## Results for crystals that contain indium: volume per atom and density of states near the Fermi level

The table below gives the volume per atom and density of states near the Fermi level of 16 crystals that contain indium, as calculated with PBE+D3(BJ) in VASP. Unlike the other columns, the mean atomic mass follows from the formula and not from the calculations.

```
crystal      structure  volume per atom (Å³)  DOS within 0.2 eV of the Fermi level (states/eV per atom)  mean atomic mass (u)
GaIn2SeS3         P3m1                 24.65                                                        0.4                    68
LiIn            P4/mmm                 18.38                                                        0.3                    61
VInTe4            P2/m                 27.11                                                        0.8                   113
In2AgBi2          I4mm                 25.89                                                        0.5                   151
GaInSbN            R3m                 21.72                                                        0.2                    80
InAuSn            I4mm                 22.51                                                        0.5                   144
Sc2In2Te3         R-3m                 29.50                                                        1.0                   100
InCuSeS           P3m1                 22.90                                                        0.2                    72
InHgSeS          P-6m2                 27.26                                                        0.3                   107
AlIn3Bi2Sb2       Fmm2                 27.76                                                        0.3                   129
In4Te3S3           R3m                 25.95                                                        0.3                    94
GaInO2            P4mm                 15.46                                                        0.4                    54
NbInP2I2          P2/m                 25.86                                                        0.5                    87
InCuCl2F2         P4mm                 16.90                                                        0.2                    48
InAuAsBr          P3m1                 30.21                                                        0.5                   117
In2PTe            Imma                 25.88                                                        0.2                    97
```

- The volume per atom is largest for InAuAsBr (30.21 Å³) and smallest for GaInO2 (15.46 Å³).
- A tendency can be seen for the volume per atom to be larger where the mean atomic mass is higher.
- An exception is seen with InAuSn and In4Te3S3: InAuSn has the higher mean atomic mass (144 u against 94 u), yet its volume per atom (22.51 Å³) is smaller than that of In4Te3S3 (25.95 Å³).
- The mean volume per atom is 20.61 Å³ among the 3 crystals that contain gallium and 25.09 Å³ among the others.